For 10 crystals that contain lithium, the elastic constant C12 and transverse speed of sound were calculated with MACE-MPA-0 using MACE, and the results are given in the following table.

| crystal | structure | C12 (GPa) | transverse speed of sound (km/s) |
|---|---|---|---|
| Li2TaAsO6 | P4/m | 111.56 | 4.3 |
| LiMg6InO8 | P4/mmm | 101.01 | 4.9 |
| LiSbO2 | R-3m | 85.56 | 1.9 |
| LiZnAs | half-Heusler | 42.80 | 2.7 |
| LiInTeSe | P3m1 | 36.47 | 1.5 |
| Li5MoAs2N | P4/mmm | 34.79 | 3.0 |
| NaLi4Ag3S4 | P-43m | 32.35 | 2.0 |
| LiCrAsCl | P3m1 | 31.94 | 2.2 |
| NaLi2CuO2 | I4mm | 21.92 | 3.1 |
| CaLi4N2 | I4_1/amd | 15.49 | 4.5 |

No clear relation between the elastic constant C12 and the transverse speed of sound was apparent in this table. No crystal in the table exceeded LiMg6InO8 in transverse speed of sound (4.9 km/s), and none fell below LiInTeSe (1.5 km/s).